For 10 sheets that contain iodine I calculated ionisation energy, band gap and electron affinity with PBE0@PBE. The runs were done in GPAW, and the results are in the table. The input structures are PBE+D3(BJ)-relaxed.

```
crystal          form  ionisation energy (eV)  band gap (eV)  electron affinity (eV)
LiIO4        3 layers                  10.376            4.8                     5.6
IO3      single layer                   9.620            4.1                     5.5
YIO          2 layers                   7.272            5.3                     2.0
BiI3         2 layers                   7.263            3.8                     3.4
MgCdI4       4 layers                   7.256            3.9                     3.3
MgPb3I8  single layer                   7.033            4.1                     3.0
PbI2         3 layers                   6.997            3.7                     3.3
BiSbI6       2 layers                   6.859            3.4                     3.5
NaGeI3       2 layers                   6.836            4.1                     2.7
TeI      single layer                   6.245            2.2                     4.0
```

The largest band gap in the table belongs to YIO (5.3 eV), the smallest to TeI (2.2 eV). In most cases, the crystal with the larger band gap also has the higher ionisation energy. The tendency breaks for NaGeI3 and BiI3. Although the band gap of NaGeI3 (4.1 eV) is larger than that of BiI3 (3.8 eV), the ionisation energy of NaGeI3 (6.836 eV) is lower than that of BiI3 (7.263 eV). Mean band gap: 4.7 eV for the 3 crystals that contain oxygen, 3.6 eV for the remaining ones.